Calculated Debye temperature, density and bulk modulus of crystals that contain lithium

The Debye temperature, density and bulk modulus of 8 crystals that contain lithium were calculated with MACE-MPA-0 by means of MACE 0.3.16. The values are reported in the table below.

```
crystal,structure,elastic Debye temperature (K),density (g/cm³),bulk modulus (GPa)
Ca2LiTl,Heusler,220.2,4.19,23.47
Li2ZnSnS4,Pmn2_1,296.0,3.09,39.63
KLiTa2S6,Cmmm,333.7,4.58,64.78
LiBiO3,R-3c,384.2,7.02,104.91
LiAlPb2O6,P-31m,412.8,7.62,132.80
LiTa2AgO6,R32,460.9,8.06,157.89
LiCuRu2O6,R32,466.8,5.99,181.06
Li4SnO4,Cmcm,512.5,3.52,78.67
```

The bulk modulus tends to be higher where the density is higher. Comparison of LiAlPb2O6 with LiCuRu2O6 shows a departure from this pattern. The density of LiAlPb2O6 is higher (7.62 g/cm³ compared with 5.99 g/cm³), whereas its bulk modulus is lower (132.80 GPa compared with 181.06 GPa).